# Calculated formation energy and minimum direct gap of crystals of space group R-3

Below are the formation energy and minimum direct gap of 13 crystals of space group R-3. They come from LDA calculations in GPAW 26.7.0. The mean atomic mass is not a calculated result. It follows from the formula.

```
crystal   mean atomic mass (u)  formation energy (eV/atom)  minimum direct gap (eV)
LuAlO3                    50.0                     -3.5408                    4.828
La2YAlO6                  49.0                     -3.6934                    4.332
SiSn3O8                   42.7                     -2.1445                    1.762
MgSnO3                    38.2                     -2.4464                    3.096
YScO3                     36.4                     -3.9058                    4.591
SiGe3O8                   31.2                     -2.0690                    1.897
MgGeO3                    29.0                     -2.5051                    4.311
Li2VSbO6                  28.3                     -2.2314                    2.029
Li2SbPO6                  26.3                     -2.0995                    2.766
Ti3SiO8                   25.0                     -3.0967                    2.065
ScAlO3                    24.0                     -3.6149                    4.561
MgSiO3                    20.1                     -3.0964                    6.511
MgTiB2O6                  19.0                     -3.0112                    3.027
```

Crystals with a larger minimum direct gap tend to have a lower formation energy. MgSiO3 and La2YAlO6 go against this trend. The minimum direct gap of MgSiO3 is larger (6.511 eV against 4.332 eV). Yet its formation energy is higher: -3.0964 eV/atom against -3.6934 eV/atom. Another exception involves MgSnO3 and Ti3SiO8. MgSnO3 has the larger minimum direct gap, with 3.096 eV compared with 2.065 eV for Ti3SiO8. Even so, its formation energy of -2.4464 eV/atom is higher than the -3.0967 eV/atom of Ti3SiO8.